**Density, mean nearest-neighbour distance and band gap computed for crystals that contain potassium**

The following data cover 8 crystals that contain potassium. For each crystal they give the density, mean nearest-neighbour distance and band gap, calculated with PBEsol in Quantum ESPRESSO 7.5.

```
crystal	structure	density (g/cm³)	mean nearest-neighbour distance (Å)	band gap (eV)
KLaRu2O6	Amm2	6.6	2.075	0.0
KNbO3	C2/m	3.8	2.085	3.5
KAg3	Cu3Au type	7.2	3.093	0.0
RbKBi4	I-4m2	7.5	3.485	0.0
KBr	P6_3/mmc	2.3	3.203	4.2
KNaF2	P4/mmm	2.6	2.520	5.6
K2InAs	P6_3/mmc	3.5	3.231	0.0
K6MnCl8	Fm-3m	2.1	2.823	2.6
```

The data show a tendency for the density and the band gap to move in opposite directions. A crystal with a higher density mostly has a smaller band gap. KNaF2 runs against this tendency when compared with K6MnCl8. Its density is higher, with 2.6 g/cm³ as opposed to 2.1 g/cm³. Its band gap, however, is larger, with 5.6 eV as opposed to 2.6 eV. Compared with measured values, band gaps from PBEsol are usually too small.